**Overview of work function and density of states near the Fermi level for films with (100) faces**

Here we collect 12 films with (100) faces and their work function and density of states near the Fermi level. Every value was calculated with PBEsol, using PySCF.

<table>
<tr><th>crystal</th><th>crystal structure</th><th>film</th><th>work function (eV)</th><th>DOS within 0.2 eV of the Fermi level (states/eV per atom)</th></tr>
<tr><td>HfMoSi(100)</td><td>Pnma</td><td>10.4 Å</td><td>3.4</td><td>0.627</td></tr>
<tr><td>Al2WMoSi2(100)</td><td>–</td><td>8 Å, Al at the surface</td><td>3.5</td><td>0.701</td></tr>
<tr><td>LaInRh2Sb(100)</td><td>I4mm</td><td>6.6 Å</td><td>3.6</td><td>0.490</td></tr>
<tr><td>RuPb2(100)</td><td>rutile</td><td>10.1 Å</td><td>4.0</td><td>0.648</td></tr>
<tr><td>SnSb(100)</td><td>I-4m2</td><td>6.0 Å</td><td>4.1</td><td>0.507</td></tr>
<tr><td>NdAu2Si2(100)</td><td>I4/mmm</td><td>4.3 Å</td><td>4.3</td><td>1.009</td></tr>
<tr><td>NbWSi4(100)</td><td>–</td><td>8 Å, Si at the surface</td><td>4.4</td><td>0.571</td></tr>
<tr><td>Ru3AsP2(100)</td><td>–</td><td>8 Å, As at the surface</td><td>4.6</td><td>0.780</td></tr>
<tr><td>Re2SiGe(100)</td><td>P2_1</td><td>9.6 Å</td><td>4.7</td><td>0.676</td></tr>
<tr><td>Os3Sb4As2(100)</td><td>–</td><td>9 Å, As at the surface</td><td>4.8</td><td>0.573</td></tr>
<tr><td>Os3Sb4P2(100)</td><td>–</td><td>9 Å, P at the surface</td><td>5.0</td><td>0.534</td></tr>
<tr><td>WSiGe(100)</td><td>I4mm</td><td>6.5 Å</td><td>5.1</td><td>0.716</td></tr>
</table>

Sorting by density of states near the Fermi level does not bring the work function into any recognisable order. Crystals that contain antimony (4 of them) have a mean density of states near the Fermi level of 0.526 states/eV per atom, compared with 0.716 states/eV per atom for the others.